Using VASP 6.6.1, we computed the density of states near the Fermi level and net spin moment per atom of 7 crystals of space group R-3 at the PBEsol level. The results are listed in the table. Structural relaxation had been carried out separately with PBE before the properties were computed.

| crystal | DOS within 0.2 eV of the Fermi level (states/eV per atom) | net moment per atom (μB) |
|---|---|---|
| Cr2Te3 | 0.31 | 1.2 |
| TiFeO3 | 0.44 | 0.8 |
| VMnB2O6 | 0.46 | 0.6 |
| LaTiO3 | 0.50 | 0.2 |
| NbCu2BiO6 | 0.67 | 0.2 |
| Na2NiO6 | 0.47 | 0.1 |
| CuSnO3 | 0.87 | 0.0 |

Among the crystals considered, Cr2Te3 has the largest net spin moment per atom (1.2 μB), whereas CuSnO3 has the smallest net spin moment per atom (0.0 μB). A larger net spin moment per atom is, for most of the crystals, accompanied by a lower density of states near the Fermi level. This trend is not without exceptions. NbCu2BiO6 has a larger net spin moment per atom than Na2NiO6 (0.2 μB against 0.1 μB), yet its density of states near the Fermi level is higher (0.67 states/eV per atom against 0.47 states/eV per atom).